# Data for crystals of space group P-4m2: longitudinal speed of sound and lattice parameter a

For each of 9 crystals of space group P-4m2, the table gives the longitudinal speed of sound and lattice parameter a as calculated with CHGNet 0.3.0 in the chgnet package.

```
crystal  longitudinal speed of sound (km/s)  a (Å)
HgCdSe2                                2.71   4.41
MgHgSe2                                3.00   4.30
GaInAs2                                3.24   4.22
GaAlSb2                                3.25   4.39
Cd2SeS                                 3.42   4.31
Zn2SeS                                 3.74   3.95
GaAlAs2                                3.90   4.07
Mg2SeS                                 4.77   4.15
GaAlP2                                 5.56   3.90
```

Extremes of longitudinal speed of sound: maximum 5.56 km/s (GaAlP2), minimum 2.71 km/s (HgCdSe2). Crystals with a higher longitudinal speed of sound tend to have a smaller lattice parameter a. The trend does not hold for GaAlSb2 relative to MgHgSe2: longitudinal speed of sound 3.25 km/s against 3.00 km/s, lattice parameter a 4.39 Å against 4.30 Å. The crystal with the higher longitudinal speed of sound thus has the larger lattice parameter a. The longitudinal speed of sound decreases steadily down the group: GaAlP2 5.56 km/s, GaAlAs2 3.90 km/s, GaAlSb2 3.25 km/s.